# Comparison of density, volume per atom, band gap and shear modulus across crystals that contain tin

Listed below are the density, volume per atom, band gap and shear modulus of 6 crystals that contain tin. None of the values is taken from experiment: each was calculated with HISS, with the unnamed code used for the runs.

\begin{tabular}{lrrrrr}
\hline
crystal & structure & density (g/cm³) & volume per atom (Å³) & band gap (eV) & shear modulus (GPa) \\
\hline
NiCuPd4Sn2 & Pmmm & 10.853 & 15.020 & 0.00 & 53 \\
HfSnO4 & Cmmm & 8.229 & 12.148 & 5.28 & 113 \\
HfVSn2O8 & Immm & 7.217 & 11.405 & 4.07 & 115 \\
SiGeSn2O8 & I-4m2 & 6.022 & 10.711 & 5.17 & 93 \\
VSnO4 & Cmmm & 6.085 & 10.626 & 4.04 & 133 \\
Zn2SiSnO6 & R3 & 6.463 & 9.598 & 5.46 & 121 \\
\hline
\end{tabular}

The highest shear modulus in the table is found for VSnO4, at 133 GPa, and the lowest shear modulus for NiCuPd4Sn2, at 53 GPa. The shear modulus and the volume per atom are seen to move in opposite directions in most cases, so that crystals with a higher shear modulus tend to show a smaller volume per atom. The trend does not hold for HfSnO4 and SiGeSn2O8: although HfSnO4 has the higher shear modulus of the two (113 GPa against 93 GPa), its volume per atom of 12.148 Å³ is larger than the 10.711 Å³ of SiGeSn2O8.